**Data set of crystals of space group P-3m1 that contain tin with elastic constant C33, mean nearest-neighbour distance and minimum optical phonon frequency**

Listed below are the elastic constant C33, mean nearest-neighbour distance and minimum optical phonon frequency of 10 crystals of space group P-3m1 that contain tin, as calculated with PBE in VASP 6.6.1.

| crystal | C33 (GPa) | mean nearest-neighbour distance (Å) | min. optical phonon at Γ (cm⁻¹) |
|---|---|---|---|
| Li2SnN2 | 181.25 | 2.11 | 240 |
| ZnPtSn2 | 151.17 | 2.70 | 74 |
| CuAuSn2 | 142.75 | 2.72 | 77 |
| SiSn | 108.89 | 2.57 | 51 |
| Mg2SnSe3 | 98.75 | 2.82 | 61 |
| CeCuSnH | 92.15 | 2.19 | 81 |
| CdSn2S3 | 84.40 | 2.85 | 43 |
| Cd2SnSe3 | 83.71 | 2.91 | 43 |
| MgSn2Se2S | 82.85 | 2.86 | 44 |
| Ag2Sn3 | 60.11 | 2.92 | 44 |

On the whole, mean nearest-neighbour distance and elastic constant C33 move in opposite directions: where the mean nearest-neighbour distance is larger, the elastic constant C33 tends to be lower. Not every pair follows this. CuAuSn2 has a larger mean nearest-neighbour distance than CeCuSnH, 2.72 Å against 2.19 Å, yet its elastic constant C33 is higher: 142.75 GPa against 92.15 GPa. Of all entries, Li2SnN2 has the highest elastic constant C33 (181.25 GPa) and Ag2Sn3 the lowest (60.11 GPa).